Computed values of formation energy, density, effective hole mass and effective electron mass for crystals that contain bismuth

This table presents the formation energy, density, effective hole mass and effective electron mass of 7 crystals that contain bismuth. The values were computed with WC using SIESTA 5.4.2.

| crystal | formation energy (eV/atom) | density (g/cm³) | hole mass (mₑ) | electron mass (mₑ) |
|---|---|---|---|---|
| LiBeBi (P4/nmm) | -0.04 | 6.6 | 0.14 | 0.3 |
| RbBiO2 (R-3m) | -1.39 | 7.3 | 1.62 | 0.3 |
| NaBiO2 (R-3m) | -1.38 | 7.2 | 2.42 | 0.3 |
| KBiO2 (R-3m) | -1.42 | 6.7 | 2.25 | 0.3 |
| ScAlGaBiO6 (R3) | -2.43 | 6.8 | 1.64 | 0.7 |
| CuBiNF (P3m1) | -0.25 | 7.5 | 2.05 | 0.7 |
| GaBi3O6 (R3) | -1.30 | 8.9 | 1.45 | 1.2 |

A higher density is usually accompanied by a larger effective electron mass in this table. An exception is RbBiO2 compared with ScAlGaBiO6. Its density is higher: 7.3 g/cm³ versus 6.8 g/cm³. Its effective electron mass is smaller: 0.3 mₑ versus 0.7 mₑ.

The density is highest for GaBi3O6, with 8.9 g/cm³, and lowest for LiBeBi, with 6.6 g/cm³. Replacing one element by its heavier congeners gives NaBiO2 7.2 g/cm³, KBiO2 6.7 g/cm³, RbBiO2 7.3 g/cm³, and the density changes direction along the way.